# Tabulated distance to the site's neighbours and change in volume per atom for antimony-doped crystals

Collected below are the distance to the site's neighbours and change in volume per atom of 8 antimony-doped crystals, obtained from MACE-MPA-0 calculations carried out with MACE.

```
crystal,crystal structure,defect,mean distance to neighbours (Å),change in volume (%)
Si2GeN4,I-42d,"Sb-doped, cell of 28 atoms",2.0184,4.99
MgZnSiO4,Imma,"Sb-doped, cell of 28 atoms",2.1653,4.21
Ge3N4,I-43d,"Sb-doped, cell of 28 atoms",2.0110,2.74
Lu2MgS4,spinel,"Sb-doped, cell of 28 atoms",2.6447,1.99
HfSnO4,I4_1/amd,"Sb-doped, cell of 24 atoms",2.2759,0.18
Si2Ge3Sn5,R3m,"Sb-doped, cell of 30 atoms",2.8303,0.09
Cd3Hg2Te5,R3m,"Sb-doped, cell of 30 atoms",2.8209,-0.20
HgTe,P3_121,"Sb-doped, cell of 24 atoms",2.9960,-0.87
```

No crystal in the table exceeds Sb-doped HgTe in distance to the site's neighbours (2.9960 Å), and none falls below Sb-doped Ge3N4 (2.0110 Å). Broadly speaking, change in volume per atom and distance to the site's neighbours move in opposite directions: the crystals whose change in volume per atom is larger mostly show a smaller distance to the site's neighbours. The tendency is not without exceptions. Thus Sb-doped Si2GeN4 has a larger change in volume per atom than Sb-doped Ge3N4 (4.99 % against 2.74 %), yet its distance to the site's neighbours is larger: 2.0184 Å compared with 2.0110 Å.